## Elastic constant C12, lattice parameter a and shear modulus of crystals with the cubic perovskite structure

This table holds calculated elastic constant C12, lattice parameter a and shear modulus for 14 crystals with the cubic perovskite structure. The method was PET-OMAD-S, and the program UPET.

```
crystal  C12 (GPa)  a (Å)  shear modulus (GPa)
CaTiO3       96.79  3.840               107.01
TlPbI3        4.55  6.172                 4.88
BaWO3       128.34  4.029                80.23
RbHgBr3      18.73  5.510                 9.05
RbZnF3       53.04  4.108                37.94
KZnF3        48.13  4.054                36.27
GeSnO3       97.88  4.009                68.61
HfPbO3       87.68  4.109                87.43
NaZnF3       49.55  3.993                31.25
BaPbO3       53.01  4.296                60.84
KPbCl3        7.15  5.598                 8.69
KCdCl3       19.17  5.156                13.58
KHgBr3       19.05  5.495                 8.01
CsCaF3       25.88  4.490                29.90
```

A larger lattice parameter a mostly goes together with a lower elastic constant C12 in this table. Against the tendency, HfPbO3 shows a larger lattice parameter a than NaZnF3 (4.109 Å against 3.993 Å) together with a higher elastic constant C12 (87.68 GPa against 49.55 GPa). The lattice parameter a grows at each step of the series NaZnF3 3.993 Å, KZnF3 4.054 Å, RbZnF3 4.108 Å, in which one element descends its group. The mean lattice parameter a is 4.057 Å among the 5 crystals that contain oxygen and 4.953 Å among the remainder. A nearly equal lattice parameter a (4.029 Å for BaWO3, 4.108 Å for RbZnF3) does not bring an equal elastic constant C12 here: the values are 128.34 GPa and 53.04 GPa.